**Data set on crystals that contain arsenic: maximum zone-centre phonon frequency without LO shift, density, volume per atom and minimum optical phonon frequency**

In the table, 7 crystals that contain arsenic are listed together with their maximum zone-centre phonon frequency without LO shift, density, volume per atom and minimum optical phonon frequency, obtained from r2SCAN+rVV10 calculations performed in VASP.

```
crystal,structure,"max. phonon at Γ, no LO shift (cm⁻¹)",density (g/cm³),volume per atom (Å³),min. optical phonon at Γ (cm⁻¹)
Al3As2P,I-4m2,436.5,3.305,21.92,92
AlAs,wurtzite,369.5,3.720,22.74,75
BAs,P3m1,850.1,3.838,18.54,29
As2S3,R-3m,346.8,4.025,20.30,-36
GaBAsP,R3m,718.5,4.597,16.84,105
B2SbAs,P3m1,676.5,5.723,15.84,111
HgAs2O6,P-31m,744.4,7.201,11.44,104
```

When the crystals are compared in pairs, the one with the higher density usually has the smaller volume per atom. A counterexample is AlAs, whose density (3.720 g/cm³) is higher than that of Al3As2P (3.305 g/cm³) but whose volume per atom (22.74 Å³) is larger than the value for Al3As2P (21.92 Å³). The mean atomic mass is 50.95 u for AlAs and 43.63 u for Al3As2P. This difference accounts for the greater density of AlAs, even though its volume per atom is larger. The lowest density was calculated for Al3As2P, 3.305 g/cm³, whereas HgAs2O6 reaches the highest density in the set, 7.201 g/cm³.

A negative entry in the phonon frequency table is to be read as an imaginary frequency, which shows that the structure is unstable in this form.